7 crystals of the Cu3Au type. Columns: elastic constant C44, elastic constant C12, elastic constant C11 and Debye temperature. Values calculated with optB88-vdW, run in VASP.

| crystal | C44 (GPa) | C12 (GPa) | C11 (GPa) | elastic Debye temperature (K) |
|---|---|---|---|---|
| YGa3 | 35 | 43.4 | 114 | 291 |
| HfIr3 | 202 | 214.6 | 415 | 365 |
| NbIr3 | 235 | 213.5 | 514 | 437 |
| Fe3As | 68 | 111.2 | 152 | 329 |
| CuAu3 | 35 | 131.7 | 165 | 167 |
| YIn3 | 25 | 40.5 | 85 | 208 |
| FeCo3 | 127 | 174.5 | 273 | 471 |

FeCo3 has the highest Debye temperature in the table, 471 K. CuAu3 has the lowest, 167 K. Crystals with a higher Debye temperature mostly have a higher elastic constant C44 as well. YIn3 vs CuAu3: the Debye temperature of YIn3 is higher (208 K vs 167 K), its elastic constant C44 lower (25 GPa vs 35 GPa). Contrary to the trend.